This entry records formation energy, density, maximum zone-centre phonon frequency without LO shift and shear modulus of 16 crystals of space group Pmmm. The values were calculated with PET-MAD-S 1.6, using UPET.

```
crystal      formation energy (eV/atom)  density (g/cm³)  max. phonon at Γ, no LO shift (cm⁻¹)  shear modulus (GPa)
Ta3MoC4                           −0.53           13.076                                   641                  136
Ta3NbC4                           −0.73           12.736                                   609                  136
Ti2NbRu4W                         −0.43           10.791                                   338                   72
HfTaSi2                           −0.30           10.442                                   372                   54
HfVSi2                            −0.29            7.833                                   396                   59
Sc2Cu3Ru3C2                       −0.10            7.774                                   667                   71
Cd2Sn2Te3S                        −0.38            6.448                                   156                   26
HfTiV2Si4                         −0.33            6.408                                   376                   42
ZrTi2VC4                          −0.88            5.579                                   712                  166
TiNbV2Si4                         −0.34            5.319                                   406                   64
Ti2ZnSi                           −0.46            5.315                                   333                   49
ZrVSi2                            −0.31            5.300                                   415                   62
TiVSi2                            −0.41            4.739                                   442                   70
ZnAl6Pd                           −0.20            4.557                                   347                   44
CsSnI2Br                          −1.26            4.437                                   111                    5
Y2PICl2                           −1.85            3.834                                   248                   29
```

The shear modulus ranged from 5 GPa for CsSnI2Br to 166 GPa for ZrTi2VC4. A tendency showed between maximum zone-centre phonon frequency without LO shift and shear modulus: the two mostly rose together. The comparison of HfVSi2 with Ti2NbRu4W ran the other way. With 396 cm⁻¹ against 338 cm⁻¹, HfVSi2 had the higher maximum zone-centre phonon frequency without LO shift, yet its shear modulus of 59 GPa was lower than the 72 GPa of Ti2NbRu4W.